## Calculated volume per atom and density for crystals of space group P3m1 that contain arsenic

The table below lists the volume per atom and density of 14 crystals of space group P3m1 that contain arsenic, all calculated with PBE in VASP 6.6.1.

\begin{tabular}{lrr}
\hline
crystal & volume per atom (Å³) & density (g/cm³) \\
\hline
Mg2ZnAsP & 19.5 & 3.738 \\
In3AsN2 & 20.0 & 6.206 \\
Mg2CdAsP & 21.3 & 4.170 \\
Mg2HgAsP & 21.4 & 5.522 \\
Al4B4Sb5As3 & 21.8 & 4.683 \\
CoHgAsBr & 23.6 & 7.299 \\
In3AsPN & 23.8 & 5.404 \\
Al2Ga3In3As8 & 25.9 & 4.843 \\
Ga2InSbAs2 & 27.9 & 5.224 \\
Ga2BiAs & 28.5 & 6.175 \\
Ga4In4Sb4AsP3 & 28.6 & 5.060 \\
YGaAs2 & 29.1 & 4.396 \\
Ga4In4Sb4As3P & 29.4 & 5.226 \\
AlIn2Sb2As & 32.0 & 4.974 \\
\hline
\end{tabular}

There is no clear trend linking density to volume per atom among these crystals. To get the density in g/cm³, divide the mean atomic mass (u) by the volume per atom (Å³) and multiply by 1.6605. CoHgAsBr and In3AsPN are close in volume per atom, 23.6 Å³ against 23.8 Å³. In density they sit well apart, 7.299 g/cm³ against 5.404 g/cm³.